# Table of minimum optical phonon frequency, band gap and density for crystals that contain selenium

Calculations with PBEsol in VASP 6.6.1 gave the minimum optical phonon frequency, band gap and density of the 9 crystals that contain selenium shown below.

```
crystal     structure  min. optical phonon at Γ (cm⁻¹)  band gap (eV)  density (g/cm³)
Hg2SeS         Pmc2_1                             20.4            0.0              7.8
Cd3TeSe2       I4/mmm                             31.5            0.0              7.2
Li2AuAsSe4      P-42m                             20.0            0.0              5.3
LiAuSe         P4/mmm                            -85.7            0.0              7.0
CsNa2CuSe2       P4mm                            -52.3            0.4              3.7
Zn5Te3Se2       I-4m2                             42.2            1.0              5.6
MgCdSeS          Pmm2                             62.6            1.6              4.1
Cs2SeBr6        Fm-3m                             38.6            1.7              4.5
Ba2CdSe2F2      P-4m2                             60.9            1.9              5.7
```

A higher minimum optical phonon frequency generally goes with a larger band gap. The trend does not hold for Cd3TeSe2 against CsNa2CuSe2. Although Cd3TeSe2 has a higher minimum optical phonon frequency, 31.5 cm⁻¹ compared with -52.3 cm⁻¹, its band gap of 0.0 eV is smaller than the 0.4 eV of CsNa2CuSe2.

The 3 crystals that contain cadmium have a mean minimum optical phonon frequency of 51.7 cm⁻¹, against -2.8 cm⁻¹ for the others. The minimum optical phonon frequency ranges from -85.7 cm⁻¹ for LiAuSe to 62.6 cm⁻¹ for MgCdSeS. Measured band gaps are usually larger than those obtained with PBEsol. Negative entries in the table denote imaginary phonon frequencies. Their presence indicates that the structure is not stable in this form.